### Effective hole mass, effective electron mass and band gap of crystals that contain caesium

For 15 crystals that contain caesium, we worked out the effective hole mass, effective electron mass and band gap. The method was PBEsol, and the program was GPAW. The table shows the values. The relaxation of the structures was done beforehand, with PBE. The mean atomic mass is fixed by the formula. The calculations do not change it.

| crystal | hole mass (mₑ) | mean atomic mass (u) | electron mass (mₑ) | band gap (eV) |
|---|---|---|---|---|
| CsGeI3 (P4/mbm) | 0.071 | 117 | 0.11 | 0.587 |
| CsSnI3 (P4/mbm) | 0.086 | 126 | 0.12 | 0.557 |
| Cs2SnPbI6 (P4/mmm) | 0.088 | 135 | 0.14 | 0.785 |
| Cs2SnPbCl6 (P4/mmm) | 0.149 | 80 | 0.24 | 1.321 |
| CsPbI3 (P4/mbm) | 0.222 | 144 | 0.19 | 1.469 |
| CsLiPb2Cl6 (P4/mmm) | 0.223 | 77 | 0.32 | 2.067 |
| CsAu3PCl (P3m1) | 0.318 | 132 | 0.16 | 0.536 |
| CsPbI2Cl (Pmmm) | 0.512 | 126 | 0.75 | 2.271 |
| CsAu3O2 (P-3m1) | 0.637 | 126 | 1.42 | 1.894 |
| CsRbLi4I6 (C2/m) | 0.775 | 84 | 0.31 | 3.439 |
| Cs2YAgCl6 (Fm-3m) | 0.921 | 68 | 0.39 | 3.535 |
| CsInI2 (P-3m1) | 1.241 | 125 | 0.39 | 2.241 |
| CsKBr2 (R-3m) | 1.441 | 83 | 0.38 | 4.099 |
| CsLiNb2O6 (R3m) | 1.846 | 42 | 1.43 | 2.921 |
| CsMgCl3 (P6_3/mmc) | 2.275 | 53 | 0.38 | 4.951 |

In the table, the effective electron mass ranges from 0.11 mₑ for CsGeI3 to 1.43 mₑ for CsLiNb2O6. So CsLiNb2O6 has the largest effective electron mass and CsGeI3 the smallest effective electron mass. Crystals with a larger effective hole mass mostly have a larger effective electron mass as well. This is a trend, not a strict rule. An exception is CsMgCl3. Its effective hole mass is larger than that of CsAu3O2, at 2.275 mₑ against 0.637 mₑ. Its effective electron mass is smaller, though, at 0.38 mₑ against 1.42 mₑ. We can follow one element down its group: CsGeI3 0.11 mₑ, CsSnI3 0.12 mₑ, CsPbI3 0.19 mₑ. The effective electron mass grows from each crystal to the next.

Calculations of this kind do not tell us if each crystal can be made. Some of these crystals are only known on paper.